For 9 crystals of three elements, the density and mean nearest-neighbour distance were calculated with PET-OMAD-S using UPET 0.3.1 and are given below. The mean atomic mass listed in the table is obtained from the formula alone.

<table>
<tr><th>crystal</th><th>structure</th><th>density (g/cm³)</th><th>mean atomic mass (u)</th><th>mean nearest-neighbour distance (Å)</th></tr>
<tr><td>MgAl2O4</td><td>spinel</td><td>3.54</td><td>20.3</td><td>1.93</td></tr>
<tr><td>ZrSiO4</td><td>Cmmm</td><td>4.94</td><td>30.6</td><td>1.85</td></tr>
<tr><td>Ti8CN3</td><td>C222</td><td>4.83</td><td>36.4</td><td>2.04</td></tr>
<tr><td>LaGa2N3</td><td>P-3m1</td><td>7.44</td><td>53.4</td><td>2.23</td></tr>
<tr><td>MgWN2</td><td>P6_3/mmc</td><td>10.17</td><td>59.0</td><td>2.13</td></tr>
<tr><td>Ba2PbO4</td><td>Pbam</td><td>7.30</td><td>78.0</td><td>2.34</td></tr>
<tr><td>LaRu3Ge2</td><td>P6/mmm</td><td>9.48</td><td>97.9</td><td>2.61</td></tr>
<tr><td>AgHgS</td><td>Cmcm</td><td>8.14</td><td>113.5</td><td>2.52</td></tr>
<tr><td>GaBi3Br3</td><td>Pm-3m</td><td>7.12</td><td>133.8</td><td>3.01</td></tr>
</table>

Among the crystals listed, GaBi3Br3 has the largest mean nearest-neighbour distance, at 3.01 Å, and ZrSiO4 the smallest, at 1.85 Å. A higher mean atomic mass is in general accompanied by a larger mean nearest-neighbour distance. An exception is formed by ZrSiO4 and MgAl2O4: ZrSiO4 has the higher mean atomic mass (30.6 u against 20.3 u), yet its mean nearest-neighbour distance is smaller (1.85 Å against 1.93 Å).